## Crystals of space group R3 and their computed net spin moments per atom

For 10 crystals of space group R3 I ran revPBE calculations in SIESTA 5.4.2. The table shows the resulting net spin moments per atom. The structures were relaxed beforehand with PBE, not with the method used for these values. The mean atomic mass isn't a calculated result. It follows directly from the formula.

\begin{tabular}{lrr}
\hline
crystal & net moment per atom (μB) & mean atomic mass (u) \\
\hline
AlFe2BiO6 & 0.000 & 44.36 \\
TiFe2BiO6 & 0.016 & 46.45 \\
Sc2TiBiO6 & 0.076 & 44.28 \\
TiMn2BiO6 & 0.100 & 46.27 \\
YMnO3 & 0.200 & 38.37 \\
TiV2RuO6 & 0.400 & 34.68 \\
Sc2MnFeO6 & 0.701 & 29.67 \\
MnIn2FeO6 & 0.719 & 43.64 \\
MnFeBi2O6 & 0.726 & 62.47 \\
MnFeSb2O6 & 0.769 & 45.03 \\
\hline
\end{tabular}

In this set, the mean atomic mass and the net spin moment per atom don't seem to be connected in any obvious way. I find almost equal mean atomic mass values for AlFe2BiO6 and MnFeSb2O6, 44.36 u and 45.03 u, but a clear gap in the net spin moment per atom, 0.000 μB against 0.769 μB.